# Mean nearest-neighbour distance and surface energy across films that contain titanium

Below are 11 films that contain titanium. For each one, the table gives mean nearest-neighbour distance and surface energy. The values come from PET-OMAD-S calculations in UPET 0.3.1.

| crystal | crystal structure | film | mean nearest-neighbour distance (Å) | surface energy (J/m²) |
|---|---|---|---|---|
| TiGeO4(100) | Cmmm | 16.2 Å | 1.869 | 0.70 |
| HfTiO4(110) | I4_1/amd | 7.1 Å | 1.863 | 1.00 |
| TiNbGe4(110) | F222 | 6.5 Å | 2.521 | 1.59 |
| Ti2SiGe3(100) | C2 | 8.6 Å | 2.559 | 1.61 |
| HfTiGe2(010) | P2_1/m | 7.6 Å | 2.581 | 1.66 |
| Ti2Nb5(110) | C2/m | 4.5 Å | 2.581 | 2.16 |
| TiSi2(010) | Fddd | 8.2 Å | 2.498 | 2.20 |
| HfTiN(010) | Cmmm | 15.1 Å | 2.113 | 2.42 |
| TiNbCN(11-20) | P3m1 | 8.9 Å | 2.082 | 2.45 |
| TiRe(010) | Cmmm | 13.7 Å | 2.614 | 2.60 |
| HfTiN2(100) | P4/nmm | 4.7 Å | 2.079 | 2.96 |

Mean nearest-neighbour distance does not tell us much about surface energy here. There is no clear pattern. 3 crystals here contain nitrogen. Their mean surface energy is 2.61 J/m². For the others, it is 1.69 J/m².